# Numerical results for crystals of space group Pm: mean nearest-neighbour distance, shear modulus, band gap and density

This table contains 14 crystals of space group Pm. For each, the mean nearest-neighbour distance, shear modulus, band gap and density were calculated with PBE+D3(BJ) in the unnamed plane-wave code.

```
crystal	mean nearest-neighbour distance (Å)	shear modulus (GPa)	band gap (eV)	density (g/cm³)
Bi4Se5S	2.861	23	0.31	7.5
Bi4SeS5	2.786	24	0.47	6.9
In4Te3S	2.730	13	0.22	5.5
La3YGe2I4	3.079	14	0.25	5.4
ZnSnO2	2.041	17	1.06	5.4
In4Te2SeS	2.669	13	0.32	5.4
In4Se3S	2.614	15	0.42	5.3
Zr2TeSeS2	2.628	23	0.00	5.1
GeSnSe2S2	2.528	22	0.28	5.1
GaIn3Se2S2	2.504	16	0.54	5.0
SiGe2SnSe4S4	2.459	22	0.00	4.8
GaIn3SeS3	2.485	17	0.69	4.7
MgSnO2	2.051	20	1.96	4.3
CrMoSO5	1.723	10	1.18	3.1
```

Of all entries, Bi4SeS5 has the highest shear modulus (24 GPa) and CrMoSO5 the lowest shear modulus (10 GPa). The shear modulus and the band gap appear unrelated in these data. The mean shear modulus is 15 GPa among the 5 crystals that contain indium and 19 GPa among the others.